The table below lists the maximum atomic spin moment and maximum gap near the Fermi level of 7 point defects in crystals that contain sulfur, calculated with r2SCAN in the unnamed plane-wave code. Structural relaxation had been carried out beforehand using r2SCAN+rVV10.

| crystal | crystal structure | defect | max. spin moment of an atom (μB) | max. gap near the Fermi level (eV) |
|---|---|---|---|---|
| Ge3SnSe3S | Pm | Ga-doped, cell of 32 atoms | 0.2 | 0.381 |
| HfS2 | CdI2 type | Au-doped, cell of 27 atoms | 0.2 | 0.396 |
| PdGeS3 | C2/m | Bi-doped, cell of 30 atoms | 0.3 | 0.471 |
| SiS2 | Ibam | Bi-doped, cell of 48 atoms | 0.3 | 2.439 |
| Sb2S3 | Pnma | Ni-doped, cell of 40 atoms | 0.7 | 0.362 |
| ZrS2 | CdI2 type | W-doped, cell of 27 atoms | 1.1 | 0.369 |
| SnS2 | P6_3mc | Mn-doped, cell of 54 atoms | 3.2 | 1.238 |

A comparison of the maximum gap near the Fermi level with the maximum atomic spin moment reveals no clear trend for the crystals listed.